Listed below are 19 crystals that contain indium with their elastic constant C44 and volume per atom, calculated in VASP at the PBE level. Whether each of these crystals can be made is not settled by such calculations, and some of them exist only on paper.

```
crystal             C44 (GPa)  volume per atom (Å³)
NaInSe (P4/mmm)          3.58                  31.9
LiInTe2 (I-42d)         15.17                  34.1
InAs (rock salt)        15.36                  23.8
AlInSbP (P3m1)          21.60                  28.0
Li2InPb (Heusler)       22.73                  21.2
CaIn2SbP (P6_3mc)       22.89                  29.2
SrIn2SbP (P6_3mc)       23.15                  31.0
SrInN (P4_2/mmc)        24.18                  22.7
GaIn2As2P (P3m1)        26.70                  26.7
In2BAs3 (P3m1)          26.79                  24.3
AlInSe3 (P6_3/mmc)      30.27                  25.1
YAlIn2N4 (P3m1)         31.56                  15.3
Mn3InC (Pm-3m)          36.50                  12.3
In5As2P3 (I-4m2)        37.25                  27.7
AlInS3 (P6_3/mmc)       41.07                  21.1
ScAl3In2N6 (P3m1)       52.52                  13.0
AlGaIn2N4 (P3m1)        58.32                  13.6
GaInN2 (R-3m)           95.57                  11.4
ScInN2 (P-3m1)          98.06                  12.3
```

ScInN2 shows the highest elastic constant C44 in the table, 98.06 GPa. The lowest elastic constant C44, 3.58 GPa, belongs to NaInSe. In most cases, a larger volume per atom goes with a lower elastic constant C44. Compared with Li2InPb, In5As2P3 has a larger volume per atom (27.7 Å³ against 21.2 Å³) but an elastic constant C44 that is higher (37.25 GPa against 22.73 GPa). This pair runs against the tendency. For the 6 crystals that contain nitrogen, the mean elastic constant C44 is 60.03 GPa. The remaining entries average 24.85 GPa.